### Crystals that contain arsenic compared by Poisson's ratio, bulk modulus and shear modulus

For 10 crystals that contain arsenic, the Poisson's ratio, bulk modulus and shear modulus below were calculated with rVV10 in the unnamed plane-wave code.

\begin{tabular}{lrrrr}
\hline
crystal & structure & Poisson's ratio & bulk modulus (GPa) & shear modulus (GPa) \\
\hline
ZnAlGaSiAs4 & I-4 & 0.24 & 63.3 & 39.99 \\
ZnGa2SiAs4 & I-42m & 0.23 & 61.6 & 39.81 \\
As2Te3 & R-3m & 0.25 & 38.8 & 23.61 \\
AsPTe3 & C2/m & 0.26 & 38.3 & 22.33 \\
BiAsTe3 & C2/m & 0.27 & 34.0 & 18.45 \\
As3PTe6 & Cm & 0.25 & 32.4 & 19.02 \\
MgAsSe3 & R-3 & 0.26 & 28.9 & 16.26 \\
Mg2AsPSe6 & R3 & 0.26 & 28.8 & 16.64 \\
As3PS6 & Pm & 0.30 & 27.9 & 12.60 \\
BiSb2AsS6 & Cm & 0.33 & 24.6 & 9.60 \\
\hline
\end{tabular}

- BiSb2AsS6 has the highest Poisson's ratio in the table, 0.33. ZnGa2SiAs4 has the lowest Poisson's ratio, 0.23.
- Where the shear modulus is higher, the Poisson's ratio tends to be lower.
- An exception: BiAsTe3 has a higher shear modulus than MgAsSe3 (18.45 GPa against 16.26 GPa), and still its Poisson's ratio of 0.27 is higher than that of MgAsSe3, 0.26.